For 17 crystals of space group I4/mmm that contain platinum, the formation energy and density of states near the Fermi level were calculated with PBE in VASP 6.6.1 and are given below. No calculation is involved in the mean atomic mass. It is fixed by the formula.

```
crystal,formation energy (eV/atom),DOS within 0.2 eV of the Fermi level (states/eV per atom),mean atomic mass (u)
Co2PtSi6,-0.47,0.29,53.50
Al4CoNi2Pt,-0.69,0.49,59.92
CoPt2Si6,-0.45,0.17,68.62
CuPt2O3,0.18,0.58,83.62
Fe2Co3Pt2,-0.04,1.07,96.95
Co3Ni2Pt2,-0.03,1.29,97.76
Co3Cu2Pt2,-0.05,0.88,99.15
AlCu2Pt2,-0.53,0.22,108.85
Ni3Pt2,-0.01,1.60,113.25
YGa2Pt2,-0.87,0.50,123.70
YPt2Sn2,-0.62,0.52,143.30
CuPt2,-0.09,1.20,151.24
Pd2Pt3,-0.01,1.98,159.62
Pd3Pt5,-0.03,1.90,161.83
Pt5B,-0.02,0.67,164.37
MnPt4,-0.18,1.19,167.05
Pt3W,-0.25,0.72,192.27
```

The highest density of states near the Fermi level belongs to Pd2Pt3 and the lowest density of states near the Fermi level to CoPt2Si6. Crystals with a higher density of states near the Fermi level tend to have a higher formation energy as well. CuPt2 and CuPt2O3 do not follow this: CuPt2 has the higher density of states near the Fermi level (1.20 states/eV per atom against 0.58 states/eV per atom), but its formation energy is lower (-0.09 eV/atom against 0.18 eV/atom).